For 13 crystals of space group P3m1 that contain selenium, the density and volume per atom shown below come from calculations with LDA, run in CP2K 2026.2. Mean atomic mass comes straight from the formula rather than from the calculations.

```
crystal,density (g/cm³),volume per atom (Å³),mean atomic mass (u)
Cd5HgTe4Se2,6.27,31.605,119.25
Zn2CdHgSe2S2,5.98,23.117,83.23
Cd3Hg3Te5Se,7.00,32.756,138.00
Hg2TeSe,8.14,31.010,151.94
Mo2Sn2SeS7,5.31,19.095,61.06
Zn6Te5Se,5.81,26.409,92.44
AlIn7Te2Se3S3,5.31,27.743,88.69
Al2Ge2Se2S3,4.35,19.209,50.37
Al8Te2Se3S3,3.46,24.113,50.26
MgZn3Se4,4.89,22.772,67.04
Hg6Te5Se,8.07,32.937,160.04
Ga2Tl2Se3S,6.62,25.603,102.15
Cd6Te5Se,5.92,32.510,115.95
```

- Looking at volume per atom alone, Hg6Te5Se leads with 32.937 Å³, and Mo2Sn2SeS7 trails with 19.095 Å³.
- By and large, the larger the volume per atom, the higher the mean atomic mass.
- AlIn7Te2Se3S3 and Ga2Tl2Se3S go against this tendency. AlIn7Te2Se3S3 has the larger volume per atom (27.743 Å³ against 25.603 Å³), yet its mean atomic mass is lower than that of Ga2Tl2Se3S: 88.69 u compared with 102.15 u.
- The volume per atom climbs steadily along Zn6Te5Se 26.409 Å³, Cd6Te5Se 32.510 Å³, Hg6Te5Se 32.937 Å³, where one element is swapped for the next one down its group.
- For volume per atom, the 8 crystals that contain tellurium average 29.885 Å³, against 21.959 Å³ for the others.

Not every crystal listed here is guaranteed to be makeable. Calculations of this kind cannot settle that, and some exist only on paper.